### Crystals that contain lanthanum: Debye temperature and effective electron mass

Calculations with PBE in the unnamed code gave the Debye temperature and effective electron mass shown here. The table contains 8 crystals that contain lanthanum.

```
crystal            elastic Debye temperature (K)  electron mass (mₑ)
KLaSn2O6 (P4/mmm)                            505               0.192
KLaZr2O6 (P4/mmm)                            540               0.621
NaLaHf2O6 (Cmmm)                             488               0.932
La2YAl3O9 (P-3m1)                            659               0.547
KLaSn2O6 (Fm-3m)                             517               0.189
LaGaIn2O6 (R3)                               392               0.249
LaSc2AlO6 (R3)                               529               1.378
LaAl2GaO6 (R3)                               572               0.371
```

Knowing the Debye temperature of a crystal here gives no clear hint about its effective electron mass. The effective electron mass ranges from 0.189 mₑ for KLaSn2O6 (Fm-3m) to 1.378 mₑ for LaSc2AlO6.